In the following table, 8 crystals that contain lead are compared by their elastic constant C13 and density of states near the Fermi level. These values come from calculations with PBEsol in VASP 6.6.1.

```
crystal,structure,C13 (GPa),DOS within 0.2 eV of the Fermi level (states/eV per atom)
ZnPb2Te3,P-3m1,40.6,0.09
ZnPb2TeSe2,I4/mmm,22.4,0.11
CdPbTe2,R-3m,39.8,0.13
ZnPbTe2,R-3m,41.4,0.21
HgPbSe2,P4/mmm,31.2,0.27
CdAu3Pb,P3m1,68.2,0.29
RhPb,P6/mmm,75.4,0.36
InCuPb2,P4/mmm,51.0,0.42
```

RhPb has the highest elastic constant C13 in the table (75.4 GPa), while the lowest elastic constant C13 belongs to ZnPb2TeSe2 (22.4 GPa). When the crystals are compared, those with a higher density of states near the Fermi level usually also show a higher elastic constant C13, though there may be exceptions. HgPbSe2 and ZnPb2Te3 go against this tendency. HgPbSe2 has the higher density of states near the Fermi level of the two (0.27 states/eV per atom against 0.09 states/eV per atom), but its elastic constant C13 (31.2 GPa) is lower than that of ZnPb2Te3 (40.6 GPa). For the crystals that contain tellurium, 4 in total, the mean elastic constant C13 is 36.0 GPa. For the rest it is 56.5 GPa.